The density of states near the Fermi level, net spin moment per atom and degree of spin polarisation near the Fermi level listed here for 7 crystals of space group P4/mmm are calculated values. We obtained them with TPSS in VASP.

| crystal | DOS within 0.2 eV of the Fermi level (states/eV per atom) | net moment per atom (μB) | degree of spin polarisation (%) |
|---|---|---|---|
| FeNi | 0.60 | 1.6 | 44 |
| Mn2CoNi | 0.71 | 2.2 | 55 |
| Mn2CoPd | 0.49 | 2.3 | 60 |
| TaRuPb2O6 | 0.24 | 0.1 | 75 |
| Co2Pd | 1.22 | 1.5 | 78 |
| Mn2CoPt | 0.47 | 2.3 | 83 |
| Co2Cu | 1.41 | 1.2 | 83 |

Knowing the density of states near the Fermi level of a crystal in this table tells you little about its net spin moment per atom. The density of states near the Fermi level ranges from 0.24 states/eV per atom for TaRuPb2O6 to 1.41 states/eV per atom for Co2Cu. The density of states near the Fermi level decreases steadily as one element moves down its group of the periodic table: Mn2CoNi 0.71 states/eV per atom, Mn2CoPd 0.49 states/eV per atom, Mn2CoPt 0.47 states/eV per atom.